### Crystals of space group P4/mmm: calculated transverse speed of sound, elastic constant C13 and elastic constant C44

Listed below are the calculated transverse speed of sound, elastic constant C13 and elastic constant C44 of 14 crystals of space group P4/mmm. All values come from SevenNet-l3i5 calculations carried out in SevenNet.

<table>
<tr><th>crystal</th><th>transverse speed of sound (km/s)</th><th>C13 (GPa)</th><th>C44 (GPa)</th></tr>
<tr><td>In2Pd</td><td>1.037</td><td>52.5</td><td>3</td></tr>
<tr><td>Ho2ZnPd</td><td>1.420</td><td>65.2</td><td>17</td></tr>
<tr><td>Ba6GaBiO2</td><td>1.504</td><td>20.8</td><td>12</td></tr>
<tr><td>Cu6AuSn</td><td>1.699</td><td>117.6</td><td>37</td></tr>
<tr><td>Cu6PdSn</td><td>1.949</td><td>122.2</td><td>50</td></tr>
<tr><td>TiTaMo6</td><td>1.980</td><td>187.9</td><td>31</td></tr>
<tr><td>TiTaRu2</td><td>2.020</td><td>239.0</td><td>62</td></tr>
<tr><td>GePbSeS</td><td>2.182</td><td>11.1</td><td>18</td></tr>
<tr><td>TaTeF2</td><td>2.430</td><td>9.9</td><td>18</td></tr>
<tr><td>NbSeF2</td><td>3.138</td><td>15.6</td><td>22</td></tr>
<tr><td>Sr2TaRuO6</td><td>3.152</td><td>105.3</td><td>54</td></tr>
<tr><td>CaHf2PbO6</td><td>3.175</td><td>83.2</td><td>61</td></tr>
<tr><td>Ba2SrZr3O9</td><td>3.902</td><td>76.1</td><td>73</td></tr>
<tr><td>Ca3ZnO4</td><td>4.154</td><td>66.1</td><td>69</td></tr>
</table>

- Of all crystals listed, Ba2SrZr3O9 has the highest elastic constant C44 (73 GPa), while In2Pd has the lowest (3 GPa).
- Crystals with a higher transverse speed of sound tend to have a higher elastic constant C44 as well.
- One exception concerns TaTeF2 and Cu6PdSn. The transverse speed of sound is higher for TaTeF2 (2.430 km/s) than for Cu6PdSn (1.949 km/s), while the elastic constant C44 of TaTeF2, at 18 GPa, is lower than that of Cu6PdSn, at 50 GPa.
- Among the crystals listed, 5 contain oxygen. Their mean elastic constant C44 is 54 GPa, compared with 29 GPa for the rest.
- For NbSeF2 and Sr2TaRuO6, the transverse speed of sound is nearly equal (3.138 km/s and 3.152 km/s), while the elastic constant C44 differs markedly (22 GPa and 54 GPa).

These calculations say nothing about whether each crystal can be made. Some of them exist only on paper.